For 6 crystals of space group Cm, the lattice parameter c, band gap and volume per atom given here were obtained from SG4 calculations carried out with VASP.

| crystal | c (Å) | band gap (eV) | volume per atom (Å³) |
|---|---|---|---|
| ThZrTiO6 | 7.1129 | 3.260 | 13.613 |
| Al2AsN | 5.6457 | 1.242 | 15.309 |
| Zr2Hf2SeS7 | 7.2095 | 0.210 | 22.609 |
| CuAgSi4Sb6 | 7.3687 | 0.000 | 26.870 |
| CuAgSi4P6 | 6.4935 | 0.000 | 18.224 |
| CuAgSi4As6 | 6.8207 | 0.000 | 21.109 |

For the 3 crystals that contain silicon, the mean band gap comes to 0.000 eV, and for the others to 1.571 eV. In general, a larger band gap goes along with a smaller volume per atom in this set. Zr2Hf2SeS7 and CuAgSi4P6 go against this: Zr2Hf2SeS7 has the larger band gap of the two (0.210 eV against 0.000 eV), yet its volume per atom is larger (22.609 Å³ against 18.224 Å³).